# Computed band gaps across crystals that contain titanium

Calculations with B3LYP in VASP 6.6.1 give the band gaps shown here. The set holds 9 crystals that contain titanium. The geometry was not relaxed here. That step used PBE+D3(BJ) beforehand. The calculations do not give the mean atomic mass. It follows directly from the formula.

| crystal | structure | mean atomic mass (u) | band gap (eV) |
|---|---|---|---|
| ZrTiN2Cl2 | Pmm2 | 40 | 2.443 |
| TiHgBi2O6 | P4mm | 76 | 3.431 |
| HfTiS4 | P-3m1 | 59 | 1.286 |
| TiSn2S6 | P-3m1 | 53 | 1.574 |
| ZrTiI2N2 | Pmm2 | 70 | 1.687 |
| ZrHf2TiS8 | P2/m | 63 | 1.484 |
| ZrHf4Ti3S16 | P-3m1 | 61 | 1.376 |
| Zr3Hf4TiS16 | P-3m1 | 65 | 1.621 |
| MgTiO3 | P4mm | 24 | 4.928 |

At the top of the range is MgTiO3, with the largest band gap: 4.928 eV. At the bottom is HfTiS4, with 1.286 eV. No clear link between band gap and mean atomic mass appears here. Split the table in two. The 5 crystals that contain sulfur average 1.468 eV in band gap, the others 3.122 eV.